None of the values in this table are measured. The change in volume per atom and substitution energy of these 8 point defects in crystals that contain zirconium come from PET-OMat-S calculations carried out in UPET.

```
crystal,crystal structure,defect,change in volume (%),substitution energy (eV)
ZrTa2C3,P-3m1,"B-doped, cell of 36 atoms",0.497,0.5
Zr2HfCN2,P3m1,"V-doped, cell of 24 atoms",-1.779,2.1
Zr2SiSnO8,I-4m2,"Al-doped, cell of 48 atoms",0.755,1.6
Ba2ZrRuO6,P4/mmm,"Ca-doped, cell of 40 atoms",-0.742,0.4
ScZr3Co8,R3m,"Ti-doped, cell of 48 atoms",-0.488,0.2
Zr2HfTiO8,C222,"Sb-doped, cell of 36 atoms",-0.256,6.9
ZrCo2Si2,I4/mmm,"Nb-doped, cell of 25 atoms",-1.062,1.2
Zr2Cu,I4/mmm,"Zn-doped, cell of 27 atoms",0.618,-0.1
```

The change in volume per atom runs from -1.779 % for V-doped Zr2HfCN2 up to 0.755 % for Al-doped Zr2SiSnO8. Sorting the table by substitution energy does not put the change in volume per atom in any recognisable order. For the defects, two conventions apply: they are neutral, and their energies are for exchange of atoms with the pure elements.